### Crystals that contain potassium: electronic permittivity, band gap and birefringence

I calculated the electronic permittivity, band gap and birefringence for 9 crystals that contain potassium with r2SCAN+D3(BJ), using the unnamed plane-wave code, and put the results in the table below.

```json
[
  {"crystal": "KMgF3", "structure": "cubic perovskite", "electronic relative permittivity": 2.033, "band gap (eV)": 8.406, "birefringence, extraordinary less ordinary index": 0.00},
  {"crystal": "K2MgZnF6", "structure": "Fm-3m", "electronic relative permittivity": 2.131, "band gap (eV)": 6.612, "birefringence, extraordinary less ordinary index": 0.00},
  {"crystal": "KZnF3", "structure": "cubic perovskite", "electronic relative permittivity": 2.275, "band gap (eV)": 4.667, "birefringence, extraordinary less ordinary index": 0.00},
  {"crystal": "KNbO3", "structure": "R-3", "electronic relative permittivity": 3.613, "band gap (eV)": 4.438, "birefringence, extraordinary less ordinary index": -0.32},
  {"crystal": "KLiSe", "structure": "P4/nmm", "electronic relative permittivity": 3.727, "band gap (eV)": 3.352, "birefringence, extraordinary less ordinary index": -0.04},
  {"crystal": "KLiTa2O6", "structure": "Fm-3m", "electronic relative permittivity": 4.788, "band gap (eV)": 2.752, "birefringence, extraordinary less ordinary index": 0.00},
  {"crystal": "KNbO3", "structure": "R3m", "electronic relative permittivity": 4.981, "band gap (eV)": 2.660, "birefringence, extraordinary less ordinary index": -0.09},
  {"crystal": "KTaO3", "structure": "cubic perovskite", "electronic relative permittivity": 4.900, "band gap (eV)": 2.644, "birefringence, extraordinary less ordinary index": 0.00},
  {"crystal": "KNbO3", "structure": "P4mm", "electronic relative permittivity": 5.144, "band gap (eV)": 2.012, "birefringence, extraordinary less ordinary index": -0.20}
]
```

The largest band gap here belongs to KMgF3, at 8.406 eV. The smallest band gap belongs to KNbO3 (P4mm), at 2.012 eV. Going up in electronic permittivity, the band gap mostly goes down: a higher electronic permittivity tends to come with a smaller band gap. A case that breaks the pattern is KNbO3 (R3m). Its electronic permittivity is higher than that of KTaO3 (4.981 vs. 4.900), and still its band gap is larger, 2.660 eV against 2.644 eV for KTaO3.